## Point defects in crystals that contain nitrogen: change in volume per atom, distance to the site's neighbours and substitution energy

The table below lists the change in volume per atom, distance to the site's neighbours and substitution energy of 7 point defects in crystals that contain nitrogen. All values were calculated with r2SCAN+D3(BJ) using the unnamed code.

```
crystal       crystal structure                      defect  change in volume (%)  mean distance to neighbours (Å)  substitution energy (eV)
ZrMoN2                    P-6m2   C-doped, cell of 36 atoms                   0.1                            2.269                       0.9
GaAgBrN                     R3m  Si-doped, cell of 28 atoms                  -0.5                            1.777                      -0.1
Y3Sc4N7                     R3m  Al-doped, cell of 42 atoms                  -2.1                            2.238                       2.5
YSc3AlN5                    R3m   C-doped, cell of 30 atoms                   0.8                            2.334                       4.4
Al3GaP2N2                  P3m1  Zn-doped, cell of 32 atoms                  -0.8                            2.114                       0.3
Y3Al2GaIn2N8                 Cm  Ti-doped, cell of 32 atoms                  -3.2                            2.174                       0.1
Ga6PN5                       Cm  Se-doped, cell of 24 atoms                   6.6                            2.399                       2.4
```

The change in volume per atom ranges from -3.2 % for Ti-doped Y3Al2GaIn2N8 to 6.6 % for Se-doped Ga6PN5. There is a tendency in the table for the change in volume per atom to be larger where the distance to the site's neighbours is larger.

Al-doped Y3Sc4N7 and Si-doped GaAgBrN are one example that goes against this tendency. Al-doped Y3Sc4N7 has the larger distance to the site's neighbours (2.238 Å against 1.777 Å), but its change in volume per atom is smaller: -2.1 % against -0.5 %. The 3 crystals that contain yttrium have a mean change in volume per atom of -1.5 %, while the others average 1.3 %. The defect energies are for neutral defects, with atoms taken from or returned to the pure elements.